In the following table you will find 20 crystals that contain palladium together with their bulk modulus, volume per atom and maximum zone-centre phonon frequency without LO shift. All of these numbers were calculated with PET-OMat-S in UPET. These calculations cannot tell us whether every one of these crystals can actually be made. Some are known only on paper.

```
crystal,bulk modulus (GPa),volume per atom (Å³),"max. phonon at Γ, no LO shift (cm⁻¹)"
InPd2BiSb2 (R3m),77.58,24.4,133.71
YPdBi (half-Heusler),72.87,25.5,150.91
In4AuPd (P4/mmm),56.20,23.6,155.12
AuPd5Sn2 (Amm2),138.14,16.9,182.40
Co2Pd5Pt (P4/mmm),157.17,14.4,212.17
NiPd2Pt (Pmm2),185.37,14.4,215.10
FePd4Pt3 (I4/mmm),163.78,15.1,219.14
Ni3Pd5 (Cmm2),173.16,13.8,243.34
Fe2PdPt (P4/mmm),162.07,13.9,245.39
Co2NiPd (Pmm2),175.06,12.1,273.39
MnFe2Ni12Pd (R-3m),178.07,11.3,299.25
LiMgPdSn (F-43m),73.08,17.2,331.94
Pd2Ir2SiGe (P3m1),152.42,15.3,333.72
CoPdRu2Si8 (R3m),152.37,14.8,358.61
Ni3PdPt2Si2 (Pm),192.70,12.9,366.58
Pd5PtSi3 (Amm2),177.73,14.5,367.30
NiPd3Si2Ge2 (Pm),132.46,15.2,369.45
PdIrSi2 (Pmm2),183.68,14.1,385.61
Ni4PdSi10 (Immm),144.02,13.9,393.94
Ni5Pd3Si8 (Cm),153.59,13.3,411.17
```

The bulk modulus ranges from 56.20 GPa for In4AuPd to 192.70 GPa for Ni3PdPt2Si2. Crystals with a larger volume per atom mostly have a lower bulk modulus. Compare FePd4Pt3 with Ni4PdSi10. Although FePd4Pt3 has the larger volume per atom, 15.1 Å³ against 13.9 Å³, its bulk modulus of 163.78 GPa is higher than that of Ni4PdSi10, 144.02 GPa. Averaged over the 6 crystals that contain platinum, the bulk modulus is 173.14 GPa, compared with 133.05 GPa for the remaining crystals. In volume per atom, AuPd5Sn2 and LiMgPdSn are nearly twins (16.9 Å³ and 17.2 Å³). In bulk modulus they are not, with 138.14 GPa for AuPd5Sn2 and 73.08 GPa for LiMgPdSn.